Computed Poisson's ratio, bulk modulus and minimum optical phonon frequency of crystals that contain tellurium

What follows is a table of 8 crystals that contain tellurium with their Poisson's ratio, bulk modulus and minimum optical phonon frequency. None of the values is measured. All were calculated at the PET-OMat-S level using UPET 0.3.1.

```
crystal      structure  Poisson's ratio  bulk modulus (GPa)  min. optical phonon at Γ (cm⁻¹)
Mg5Hg2TeS6         R3m            0.343                49.1                             22.2
AlAgTe2          P-4m2            0.336                42.7                             41.9
Mg5TeSe4         I-4m2            0.345                41.9                             42.4
AlInAg2Te4         I-4            0.333                38.8                             30.0
Ga2SnTe          I-42d            0.271                35.3                             41.8
ZnCd7Te8          P3m1            0.329                34.4                             14.8
Ge3Sn2Te4Se         Cm            0.263                29.1                             37.3
RbFeTe2           C2/c            0.313                12.4                             33.9
```

There is a tendency here: where the Poisson's ratio is higher, the bulk modulus is mostly higher as well. One exception is Mg5TeSe4 compared with Mg5Hg2TeS6. Although the Poisson's ratio of Mg5TeSe4 is higher, at 0.345 against 0.343, its bulk modulus of 41.9 GPa is lower than the 49.1 GPa of Mg5Hg2TeS6. The highest Poisson's ratio in the table belongs to Mg5TeSe4, at 0.345, and the lowest to Ge3Sn2Te4Se, at 0.263.